## Calculated shear modulus, formation energy and volume per atom across crystals that contain hafnium

This table gathers 10 crystals that contain hafnium and gives the shear modulus, formation energy and volume per atom of each, as PET-OMAD-S predicts them in UPET 0.3.1.

| crystal | structure | shear modulus (GPa) | formation energy (eV/atom) | volume per atom (Å³) |
|---|---|---|---|---|
| HfCu4S4 | I-42m | 35 | -0.63 | 17.64 |
| HfTiSi4 | F222 | 91 | -0.61 | 14.88 |
| HfRuWC | P-6m2 | 101 | -0.28 | 13.56 |
| HfW2Si6 | C222 | 124 | -0.44 | 14.05 |
| Hf3Nb2N5 | C2/m | 138 | -1.65 | 11.07 |
| ZrHf3TiN5 | Imm2 | 145 | -1.94 | 11.08 |
| ZrHf3CN3 | Pm | 145 | -1.65 | 11.69 |
| ZrHf2Ta3N6 | P-62m | 151 | -1.62 | 10.90 |
| Hf3NbN4 | C2/m | 151 | -1.76 | 11.18 |
| HfTiMo2C4 | C2/m | 175 | -0.52 | 10.57 |

Sort the crystals by volume per atom, and their shear moduli mostly run the other way. With a volume per atom of 11.18 Å³, Hf3NbN4 outranks Hf3Nb2N5 at 11.07 Å³. Its shear modulus, however, comes out higher: 151 GPa for Hf3NbN4 against 138 GPa for Hf3Nb2N5. HfTiMo2C4 has the highest shear modulus in the table, 175 GPa, while HfCu4S4 has the lowest, 35 GPa.